The Young's modulus, maximum zone-centre phonon frequency without LO shift and minimum optical phonon frequency shown here for 11 crystals that contain cobalt were not measured but calculated, with PET-OMat-S as implemented in UPET. Values of the mean atomic mass were taken from the chemical formula and did not come from the calculations.

| crystal | structure | Young's modulus (GPa) | max. phonon at Γ, no LO shift (cm⁻¹) | mean atomic mass (u) | min. optical phonon at Γ (cm⁻¹) |
|---|---|---|---|---|---|
| NaYCo4O8 | F-43m | 82 | 731 | 33.97 | 163.27 |
| HfCo2WSi2 | Pmc2_1 | 297 | 457 | 89.39 | 103.23 |
| Ti3CoNi4Si4 | Pm | 189 | 447 | 45.80 | 104.68 |
| Al3CoNiRh | P4mm | 212 | 373 | 50.25 | 128.95 |
| MnFe2CoNi12 | R-3m | 236 | 295 | 58.12 | 103.36 |
| Co6Cu | P-3m1 | 213 | 294 | 59.59 | 31.57 |
| Fe4Co2NiPt | C2/m | 163 | 291 | 74.38 | 100.01 |
| MnFe2Co9 | P4/mmm | 196 | 280 | 58.09 | 108.38 |
| Fe3Co4Ni5 | Pmm2 | 229 | 276 | 58.06 | 113.93 |
| MnFe3Co10 | P3m1 | 190 | 269 | 57.99 | 32.41 |
| CoNi2Pt | Cmmm | 249 | 267 | 92.85 | 99.18 |

Of the crystals in the table, HfCo2WSi2 had the highest Young's modulus, at 297 GPa, and NaYCo4O8 the lowest, at 82 GPa. A tendency was apparent for the Young's modulus to be higher in crystals whose mean atomic mass was higher. This did not hold for Fe4Co2NiPt and Al3CoNiRh. The mean atomic mass of Fe4Co2NiPt, 74.38 u, exceeded that of Al3CoNiRh, 50.25 u, but the Young's modulus of Fe4Co2NiPt was lower, at 163 GPa against 212 GPa.